# Band gap and electron affinity for a set of films that contain selenium

Below are 13 films that contain selenium with their band gap and electron affinity. I computed every value in the unnamed code at the r2SCAN+D3(BJ) level.

```
crystal	crystal structure	film	band gap (eV)	electron affinity (eV)
Ba2HfSe4(100)	I4/mmm	12.8 Å	1.0	3.57
Zr5Se2O8(101)	–	15 Å, Se at the surface	1.6	4.62
SrAgBiSe3(010)	P2_1/m	10.4 Å	1.7	3.90
Sc4Se2SO3(100)	C2	4.4 Å	2.1	3.45
Zn2SeS(11-20)	P3m1	5.8 Å	3.0	3.25
NaAuSe(11-20)	P6_3/mmc	8.8 Å	2.3	3.10
Ag2SeO4(001)	Fddd	9.4 Å	1.3	5.33
Zn2BeTeSe2(11-20)	P3m1	4.0 Å	3.2	2.83
ZnCd2Se2S(100)	I-4m2	6.3 Å	2.0	3.85
Zn4CdTe4Se(100)	Imm2	4.3 Å	2.7	2.95
Ag2HgGeSe4(100)	I-42m	11.8 Å	1.0	5.08
Sr5TeSe4(001)	I4/m	9.4 Å	2.6	2.05
Si5Se2O8(10-10)	–	7 Å, Se at the surface	1.9	4.53
```

Of the crystals in the table, 3 contain tellurium. Their mean band gap is 2.8 eV, while the others average 1.8 eV. On the whole, a larger band gap goes with a smaller electron affinity in this table. Compare Si5Se2O8(10-10) with Ba2HfSe4(100). With 1.9 eV against 1.0 eV, Si5Se2O8(10-10) has a larger band gap, yet its electron affinity of 4.53 eV is larger than the 3.57 eV of Ba2HfSe4(100). Zn2SeS(11-20) is a further exception when compared with Sr5TeSe4(001). Its band gap of 3.0 eV is larger than the 2.6 eV of Sr5TeSe4(001), and still its electron affinity of 3.25 eV is larger than the 2.05 eV of Sr5TeSe4(001).